The table below lists the bulk modulus and formation energy of 6 crystals of space group R3m. All values were calculated with optB88-vdW in SIESTA.

```
crystal   bulk modulus (GPa)  formation energy (eV/atom)
GaBAsP                  90.2                     −0.1369
Cd2AsI                  28.8                     −0.3831
Zn4TeSe3                60.5                     −0.6078
In2SeS                  29.8                     −0.6293
GaInS2                  30.4                     −0.7041
Al2SeS                  30.8                     −1.0368
```

Of all the crystals in the table, GaBAsP has the highest formation energy, −0.1369 eV/atom, and Al2SeS has the lowest, −1.0368 eV/atom. In this table, the bulk modulus and the formation energy are not related in any clear way. If you take only the 3 crystals that contain sulfur, their formation energy averages −0.7901 eV/atom, compared with −0.3759 eV/atom for the rest.